## Crystals that contain niobium: volume per atom, Young's modulus, bulk modulus and formation energy

The table below lists 9 crystals that contain niobium. For each crystal it gives the volume per atom, Young's modulus, bulk modulus and formation energy. All values were calculated with PET-OMat-S in UPET.

| crystal | structure | volume per atom (Å³) | Young's modulus (GPa) | bulk modulus (GPa) | formation energy (eV/atom) |
|---|---|---|---|---|---|
| Nb5Ag3 | C2/m | 18.20 | 95 | 136.95 | 0.3049 |
| NbCr5C6 | Pmmm | 9.07 | 357 | 234.81 | 0.0730 |
| NbMnC | I-4m2 | 12.61 | 144 | 132.20 | −0.0835 |
| Nb3Ir3Si2GeSn | Pm | 17.60 | 96 | 170.85 | −0.3503 |
| TaNbMoSi6 | P2 | 14.32 | 322 | 186.53 | −0.4842 |
| Ta2NbC3 | C2/c | 11.30 | 437 | 305.81 | −0.6046 |
| Nb2AlCoS2 | Pm | 15.46 | 179 | 143.93 | −0.6065 |
| TiTa4NbC6 | P3m1 | 11.10 | 445 | 298.36 | −0.6764 |
| ZrNb4N5 | R-3m | 11.26 | 232 | 263.77 | −1.0917 |

The volume per atom is largest for Nb5Ag3. Its value is 18.20 Å³. The volume per atom is smallest for NbCr5C6. Its value is 9.07 Å³. A pattern appears when we sort by Young's modulus. As the Young's modulus becomes higher, the volume per atom mostly becomes smaller. Some crystals may break the pattern. Take TaNbMoSi6 and NbMnC as a counterexample. Their Young's modulus values are 322 GPa and 144 GPa. Their volume per atom values are 14.32 Å³ and 12.61 Å³. So TaNbMoSi6 has the higher Young's modulus, but its volume per atom is larger. Take the 4 crystals that contain carbon. Their volume per atom averages 11.02 Å³. The other crystals average 15.37 Å³.